PBEsol calculations in VASP give the change in volume per atom and distance to the site's neighbours shown below for 15 point defects in crystals that contain selenium.

| crystal | crystal structure | defect | change in volume (%) | mean distance to neighbours (Å) |
|---|---|---|---|---|
| ReSeS | F-43m | Br-doped, cell of 24 atoms | 0.981 | 2.53 |
| Cd4TeSe3 | P4/mmm | Cl-doped, cell of 32 atoms | -0.916 | 2.89 |
| TeSe5 | P1 | 20% Br | 6.175 | 2.94 |
| InAgSe2 | I-42d | Ge-doped, cell of 32 atoms | -0.610 | 2.53 |
| Ga2HgSe4 | I-4 | Sn-doped, cell of 35 atoms | 1.312 | 2.71 |
| Cd2SeS | R3m | 14.3% As, +0.5% biaxial strain in the (0001) plane | 0.343 | 2.58 |
| ZnAl2Te2Se2 | C2 | 10% Si | 0.030 | 2.54 |
| NaLiSb2Se4 | Cm | Cd-doped, cell of 32 atoms | 0.080 | 2.85 |
| CdPbSeS | R3m | Bi-doped, cell of 28 atoms | -0.066 | 2.91 |
| Pb5Te4Se | R-3m | 20% Al | -6.594 | 2.92 |
| Cd4Se3S | R3m | 25% Au | -3.373 | 2.52 |
| Al2CdSe4 | I4_1/amd | Zn-doped, cell of 28 atoms | -1.779 | 2.47 |
| SnPb2TeSe2 | C2/m | Ga-doped, cell of 30 atoms | -0.651 | 2.97 |
| Pb4Te3Se | P4/mmm | 16.7% Sb | -0.976 | 3.19 |
| PdSe2 | Pa-3 | Sb-doped, cell of 24 atoms | 1.075 | 2.63 |

Of all entries, TeSe5 with 20% Br has the largest change in volume per atom, at 6.175 %, and Pb5Te4Se with 20% Al the smallest, at -6.594 %. Sorting by the distance to the site's neighbours gives no clear trend in the change in volume per atom. Similar distance to the site's neighbours, different change in volume per atom: Bi-doped CdPbSeS has 2.91 Å and -0.066 %, Pb5Te4Se with 20% Al has 2.92 Å and -6.594 %.